# Calculated band gap and formation energy of crystals that contain selenium

This table contains 8 crystals that contain selenium. Their band gap and formation energy were not taken from experiment but calculated with LDA in GPAW. Unlike the other columns, the mean atomic mass is determined by the composition alone and does not come from the calculations.

```
crystal           mean atomic mass (u)  band gap (eV)  formation energy (eV/atom)
LaSe (rock salt)                 108.9          0.000                       -2.05
HfSeS (P3m1)                      96.5          0.320                       -1.52
Bi2SeO2 (I4/mmm)                 105.8          0.486                       -1.18
MnPdSeO (Cm)                      64.1          0.000                       -0.63
Cd4Se3S (Cm)                      89.8          0.543                       -0.57
GaSe (R-3m)                       74.3          0.634                       -0.55
HfHg2Se4 (I-4)                   127.9          1.008                       -0.51
GeSeS (Pc)                        61.2          1.284                       -0.30
```

In general, a higher formation energy goes with a larger band gap in this table, although the relation does not hold for every pair. An exception to this tendency is MnPdSeO: its formation energy is higher than that of HfSeS (-0.63 eV/atom against -1.52 eV/atom), yet its band gap is smaller (0.000 eV against 0.320 eV). Of all entries, GeSeS has the highest formation energy, at -0.30 eV/atom, and LaSe the lowest, at -2.05 eV/atom.